# Crystals with the hcp structure: volume per atom and density

Calculations with vdW-DF-C09 in SIESTA 5.4.2 provide the volume per atom and density of the 7 crystals with the hcp structure gathered in the table below.

```
crystal  volume per atom (Å³)  density (g/cm³)
Al                      16.54            2.709
Ti                      16.75            4.744
Y                       31.04            4.755
Ag                      16.88           10.614
Ru                      13.43           12.495
Ta                      18.18           16.531
Ir                      14.27           22.375
```

The densities range from 2.709 g/cm³ for Al up to 22.375 g/cm³ for Ir. As far as this set of crystals is concerned, the volume per atom gives no clear indication of the density. The relation used here is simple: density is mean atomic mass divided by volume per atom, and with mass in u and volume in Å³ the result becomes g/cm³ on multiplication by 1.6605.